Computed volume per atom and elastic constant C13 for crystals of space group P4/mmm

This report covers 16 crystals of space group P4/mmm. Their volume per atom and elastic constant C13 were obtained from PET-OMAD-S calculations carried out in UPET and are given in the following table.

| crystal | volume per atom (Å³) | C13 (GPa) |
|---|---|---|
| ZnAgPt6 | 14.890 | 195.2 |
| NiCu2Hg | 13.091 | 123.7 |
| TaCu | 14.498 | 123.2 |
| HfNb2N3 | 10.828 | 112.6 |
| V2SiC | 11.444 | 88.5 |
| Ba2NbInO6 | 14.304 | 78.8 |
| Ta2Al5Cu | 15.342 | 64.2 |
| Y2InPdPb4 | 24.700 | 49.3 |
| Cd2SeS | 21.081 | 44.3 |
| RbCu4S3 | 17.338 | 38.4 |
| WMoSe6 | 29.094 | 33.5 |
| HgSnTeSe | 26.707 | 30.4 |
| CdSnTeSe | 26.581 | 24.2 |
| HfSF2 | 20.392 | 15.6 |
| CsRbH2 | 28.545 | 5.6 |
| Li4BN2Cl | 16.774 | -0.1 |

Among all entries, the elastic constant C13 is highest for ZnAgPt6, with 195.2 GPa, and lowest for Li4BN2Cl, with -0.1 GPa. On the whole, elastic constant C13 and volume per atom move in opposite directions across the table, although individual crystals depart from this. This does not hold for WMoSe6 and Li4BN2Cl. The elastic constant C13 is 33.5 GPa for WMoSe6 and -0.1 GPa for Li4BN2Cl, while the volume per atom is 29.094 Å³ and 16.774 Å³, so the volume per atom of WMoSe6 is larger. It should be stated that calculations of this kind do not establish whether all of these crystals can be made, and some of them exist only on paper.